Below you find the net spin moment per atom, density and degree of spin polarisation near the Fermi level of 7 crystals of three elements. None of these values were measured. They were calculated with PBE in VASP 6.6.1.

| crystal | structure | net moment per atom (μB) | density (g/cm³) | degree of spin polarisation (%) |
|---|---|---|---|---|
| GdHf2Ge2 | I4/mmm | 1.42 | 10.0 | 8.7 |
| Fe2Pd3Pt2 | I4/mmm | 1.01 | 13.4 | 28.3 |
| Li2ErIn | Heusler | 0.65 | 5.8 | 78.0 |
| Mn3Ni3Sn2 | Pm | 0.56 | 8.5 | 3.3 |
| Ca2CrO4 | I4/mmm | 0.28 | 3.9 | 92.0 |
| Ti6PdPt | P4/mmm | 0.21 | 7.6 | 10.2 |
| Co3PtSi4 | P4mm | 0.14 | 8.2 | 48.5 |

The density is highest for Fe2Pd3Pt2. Its value is 13.4 g/cm³. The density is lowest for Ca2CrO4. Its value is 3.9 g/cm³. A pattern appears when we sort by density. As the density becomes higher, the degree of spin polarisation near the Fermi level mostly becomes lower. Some crystals may break the pattern. The trend has exceptions, and Fe2Pd3Pt2 and Mn3Ni3Sn2 are one example. Fe2Pd3Pt2 has a higher density than Mn3Ni3Sn2 (13.4 g/cm³ versus 8.5 g/cm³). Still, the degree of spin polarisation near the Fermi level of Fe2Pd3Pt2 is higher (28.3 % versus 3.3 %).